Computed volume per atom and density for crystals of space group P2/m that contain selenium

Using LDA in SIESTA, we computed the volume per atom and density of 14 crystals of space group P2/m that contain selenium. The table summarizes what came out. The mean atomic mass in the table is not a calculated result. It follows directly from the formula.

| crystal | volume per atom (Å³) | mean atomic mass (u) | density (g/cm³) |
|---|---|---|---|
| Ga4Se3S3 | 19.9 | 61.20 | 5.12 |
| ZrTiSn2Se8 | 23.5 | 84.02 | 5.94 |
| ZrHfSe4 | 23.5 | 97.60 | 6.89 |
| CoPdTe2Se2 | 20.6 | 96.42 | 7.78 |
| ZrPdSe4 | 21.3 | 85.59 | 6.67 |
| SnSeS | 23.3 | 76.58 | 5.45 |
| SbAsTeSe2 | 26.0 | 96.44 | 6.16 |
| RuMoTe2Se2 | 21.2 | 101.69 | 7.95 |
| GeSnSe4 | 23.1 | 84.54 | 6.08 |
| PdPtTe2Se2 | 22.0 | 119.11 | 9.00 |
| MnGaSe2I | 24.4 | 81.90 | 5.57 |
| TaSnSe4 | 23.9 | 102.59 | 7.13 |
| ZrSnTe2Se2 | 28.2 | 103.85 | 6.13 |
| TaNb3Se8 | 21.1 | 90.95 | 7.15 |

In most rows, a higher mean atomic mass is paired with a higher density. Treat this as a tendency, not a rule. A counterexample: ZrSnTe2Se2 (mean atomic mass 103.85 u, density 6.13 g/cm³) and CoPdTe2Se2 (mean atomic mass 96.42 u, density 7.78 g/cm³). The mean atomic mass of ZrSnTe2Se2 is higher, yet its density is lower. ZrSnTe2Se2 has heavier atoms than CoPdTe2Se2, yet it is less dense. This follows from the volume per atom, 28.2 Å³ for ZrSnTe2Se2 against 20.6 Å³ for CoPdTe2Se2, because density is mean atomic mass divided by volume per atom. With almost equal mean atomic mass, 96.42 u for CoPdTe2Se2 and 96.44 u for SbAsTeSe2, the two crystals still differ clearly in density, at 7.78 g/cm³ and 6.16 g/cm³.